Listed below are 16 crystals of four elements and their mean nearest-neighbour distance and density, each computed in VASP 6.6.1 with PBEsol.

```
crystal,structure,mean nearest-neighbour distance (Å),density (g/cm³)
CsKAg2F6,I422,2.3235,5.05
BaSrZr2O6,Fm-3m,2.2540,5.79
Ca2InAgSe4,I-42m,2.6597,4.17
YTlGe2N4,I-4,2.0184,7.22
ErYNi2Sb2,P-4m2,2.7130,8.33
Al4Ga3As2N5,R3m,2.0529,4.75
AlGaIn2O4,P-3m1,2.0396,6.64
GaIn4Sb4As,Imm2,2.6964,5.66
LiCuIr2O6,R3,1.8906,9.14
Sc2GaInN4,I4/mmm,2.1849,6.13
CaCdBi4O12,Pm,2.1270,7.57
LiInMoO4,Cm,1.8712,3.73
CuGe4Te2Se3,R3m,2.7497,6.47
Cs2VAgO4,Cmc2_1,2.1020,5.04
Ba2TaRuO6,P4/mmm,2.1519,8.20
HfTiPb2O6,P4/m,2.1132,9.56
```

Of the crystals listed, HfTiPb2O6 has the highest density, 9.56 g/cm³, and LiInMoO4 has the lowest density, 3.73 g/cm³. For the crystals listed here, the density and the mean nearest-neighbour distance appear to be unrelated. The mean density is 4.75 g/cm³ among the 3 crystals that contain silver and 6.86 g/cm³ among those that do not. For ErYNi2Sb2 and Ba2TaRuO6, the densities agree closely (8.33 g/cm³ and 8.20 g/cm³), while the mean nearest-neighbour distance is 2.7130 Å for the first and 2.1519 Å for the second.